Using HSE06 as implemented in VASP 6.6.1, we computed the band gap, ionisation energy, mean nearest-neighbour distance and electron affinity of 10 films that contain aluminium. The table below summarizes these values.

| crystal | crystal structure | film | band gap (eV) | ionisation energy (eV) | mean nearest-neighbour distance (Å) | electron affinity (eV) |
|---|---|---|---|---|---|---|
| Al2BAs3(010) | Imm2 | 22.8 Å | 1.297 | 5.0 | 2.22 | 3.7 |
| Al4Sb2AsP(010) | Cm | 10.4 Å | 1.268 | 5.6 | 2.45 | 4.3 |
| AlGa2As2P(010) | Imm2 | 11.9 Å | 1.621 | 5.6 | 2.39 | 4.0 |
| AlInAs2(11-20) | P3m1 | 8.3 Å | 2.146 | 5.7 | 2.48 | 3.6 |
| ZnAlSbTe(11-20) | R3m | 4.3 Å | 2.522 | 5.7 | 2.60 | 3.2 |
| Al4GaAsP4(010) | Cm | 5.8 Å | 1.104 | 6.0 | 2.35 | 4.9 |
| AlInP2(110) | I-42d | 8.0 Å | 2.200 | 6.0 | 2.38 | 3.8 |
| Al2AsP(100) | Pmn2_1 | 7.9 Å | 2.535 | 6.2 | 2.35 | 3.6 |
| InAlN2(010) | Pna2_1 | 13.3 Å | 2.506 | 6.2 | 1.92 | 3.7 |
| CaAl2O4(010) | P2_1/m | 5.7 Å | 5.178 | 6.4 | 1.92 | 1.2 |

The largest electron affinity in the table belongs to Al4GaAsP4(010) (4.9 eV), and the smallest belongs to CaAl2O4(010) (1.2 eV). Crystals with a larger electron affinity tend to have a smaller band gap. The trend does not hold for InAlN2(010) and AlInAs2(11-20). Although the electron affinity of InAlN2(010), 3.7 eV, is larger than that of AlInAs2(11-20), 3.6 eV, its band gap is larger, at 2.506 eV against 2.146 eV.